Work function and surface energy of films with (100) faces that contain aluminium

This brief covers 10 films with (100) faces that contain aluminium. Their work function and surface energy were calculated with PBEsol, run in GPAW 26.7.0.

```
crystal	crystal structure	film	work function (eV)	surface energy (J/m²)
Al4Ni3Pt(100)	Cmmm	5.8 Å	4.146	2.28
AlCu(100)	C2/m	5.9 Å	4.280	1.62
ZnAl4Ni(100)	I422	12.1 Å	4.289	1.32
Hf2Al3(100)	Fdd2	4.7 Å	4.423	1.88
NbAl3(100)	I4/mmm	5.7 Å	4.435	2.20
MnAlGe(100)	P4/nmm	7.7 Å	4.630	1.68
Al2CoNi(100)	Pmma	4.0 Å	4.782	2.09
Al2NiPt(100)	Pmn2_1	8.2 Å	4.804	1.83
AlFe2B2(100)	Cmmm	5.8 Å	4.832	3.29
AlSnBrN2(100)	I-4m2	7.4 Å	5.314	0.72
```

The data show no evident relation between the work function and the surface energy. AlSnBrN2(100) has the largest work function (5.314 eV), while Al4Ni3Pt(100) has the smallest work function (4.146 eV). Compare Al2NiPt(100) and AlFe2B2(100): close in work function (4.804 eV, 4.832 eV), they are well apart in surface energy (1.83 J/m², 3.29 J/m²).